# Results for crystals of space group P-62m: band gap, density and volume per atom

Using VASP at the PBE+D3(BJ) level, the band gap, density and volume per atom were computed for 15 crystals of space group P-62m, and the table below reports them. The mean atomic mass listed here is derived from the formula, not computed by the workflow.

```json
[
  {"crystal": "Li4C2N3F3", "band gap (eV)": 0.00, "mean atomic mass (u)": 12.6, "density (g/cm³)": 2.111, "volume per atom (Å³)": 9.9},
  {"crystal": "ScB5N6", "band gap (eV)": 2.39, "mean atomic mass (u)": 15.3, "density (g/cm³)": 2.697, "volume per atom (Å³)": 9.4},
  {"crystal": "InB5N6", "band gap (eV)": 3.10, "mean atomic mass (u)": 21.1, "density (g/cm³)": 3.482, "volume per atom (Å³)": 10.1},
  {"crystal": "ScB5P6", "band gap (eV)": 0.00, "mean atomic mass (u)": 23.7, "density (g/cm³)": 2.550, "volume per atom (Å³)": 15.5},
  {"crystal": "Al2GaB3P3N3", "band gap (eV)": 0.19, "mean atomic mass (u)": 24.3, "density (g/cm³)": 2.809, "volume per atom (Å³)": 14.3},
  {"crystal": "AlGa2B3P3N3", "band gap (eV)": 0.23, "mean atomic mass (u)": 27.8, "density (g/cm³)": 3.161, "volume per atom (Å³)": 14.6},
  {"crystal": "Cu4C2N3F3", "band gap (eV)": 0.00, "mean atomic mass (u)": 31.4, "density (g/cm³)": 3.941, "volume per atom (Å³)": 13.2},
  {"crystal": "AlGa2B3As3N3", "band gap (eV)": 0.54, "mean atomic mass (u)": 38.8, "density (g/cm³)": 4.117, "volume per atom (Å³)": 15.7},
  {"crystal": "Ga3Se3N", "band gap (eV)": 1.23, "mean atomic mass (u)": 65.7, "density (g/cm³)": 3.903, "volume per atom (Å³)": 28.0},
  {"crystal": "Zr2Br3Cl3", "band gap (eV)": 0.00, "mean atomic mass (u)": 66.1, "density (g/cm³)": 3.815, "volume per atom (Å³)": 28.8},
  {"crystal": "BaCl2", "band gap (eV)": 4.56, "mean atomic mass (u)": 69.4, "density (g/cm³)": 3.944, "volume per atom (Å³)": 29.2},
  {"crystal": "Au4C2N3F3", "band gap (eV)": 0.00, "mean atomic mass (u)": 75.9, "density (g/cm³)": 8.033, "volume per atom (Å³)": 15.7},
  {"crystal": "Ti3WMo2Se12", "band gap (eV)": 0.00, "mean atomic mass (u)": 81.5, "density (g/cm³)": 6.652, "volume per atom (Å³)": 20.3},
  {"crystal": "Ti3W2MoSe12", "band gap (eV)": 0.00, "mean atomic mass (u)": 86.4, "density (g/cm³)": 7.038, "volume per atom (Å³)": 20.4},
  {"crystal": "BaI2", "band gap (eV)": 2.95, "mean atomic mass (u)": 130.4, "density (g/cm³)": 5.305, "volume per atom (Å³)": 40.8}
]
```

In this table, volume per atom and band gap show no clear relation to each other. A similar volume per atom, 28.8 Å³ for Zr2Br3Cl3 and 29.2 Å³ for BaCl2, does not lead to a similar band gap here: the values are 0.00 eV and 4.56 eV.

Band gaps calculated with PBE+D3(BJ) are usually smaller than measured ones.